Calculations with PBE in CP2K yield the densities of states near the Fermi level for 12 crystals that contain nickel. These values make up the table. The calculations start from structures relaxed with another method, PBEsol. The column of mean atomic masses is taken from the formulas rather than computed.

```
crystal	structure	mean atomic mass (u)	DOS within 0.2 eV of the Fermi level (states/eV per atom)
CoNiSi2Ge2	R-3m	53	0.2
Ni2PdPtSi4	Pm	66	0.2
Co2NiPdGe4	Pm	72	0.3
LuNi2GeB2	I4/mmm	64	0.4
Al2NiCu	Imm2	44	0.4
CaNi2As2	I4/mmm	61	0.5
Ni2CuSn	Ama2	75	0.6
Mn3AlNi4	Im-3m	53	0.7
Fe2Ni2N	P4/mmm	49	0.8
NiCu	R-3m	61	0.9
FeNi	C2/m	57	0.9
NiCu	P4/mmm	61	0.9
```

A mean density of states near the Fermi level of 0.3 states/eV per atom holds for the 3 crystals that contain germanium. The rest have a mean of 0.7 states/eV per atom. In these data, the density of states near the Fermi level and the mean atomic mass appear unrelated.